Calculated density and mean nearest-neighbour distance of crystals of three elements

Using UPET, the density and mean nearest-neighbour distance of 7 crystals of three elements were calculated with PET-OMAD-S+D3(BJ). The results are set out in the table below. The column for mean atomic mass is included for comparison. It is fixed by the formula rather than obtained from the calculations.

| crystal | mean atomic mass (u) | density (g/cm³) | mean nearest-neighbour distance (Å) |
|---|---|---|---|
| Li8SiO6 (P6_3cm) | 12 | 2.34 | 1.82 |
| YAl3N4 (R-3m) | 28 | 4.92 | 2.09 |
| AlGaO3 (R-3) | 29 | 5.34 | 1.87 |
| HfTi3O8 (Pmmm) | 38 | 5.82 | 1.95 |
| InCuO2 (R-3m) | 53 | 6.53 | 1.90 |
| BaIF (P4/nmm) | 94 | 5.87 | 2.93 |
| Mo2Te3Se (P3m1) | 109 | 8.32 | 2.63 |

As a rule, though not always, the crystals whose mean nearest-neighbour distance is larger are also those whose mean atomic mass is higher. The tendency has exceptions. One is YAl3N4, which has a larger mean nearest-neighbour distance than InCuO2 (2.09 Å against 1.90 Å) but a mean atomic mass of 28 u, lower than the 53 u of InCuO2. The mean nearest-neighbour distance ranges from 1.82 Å for Li8SiO6 to 2.93 Å for BaIF.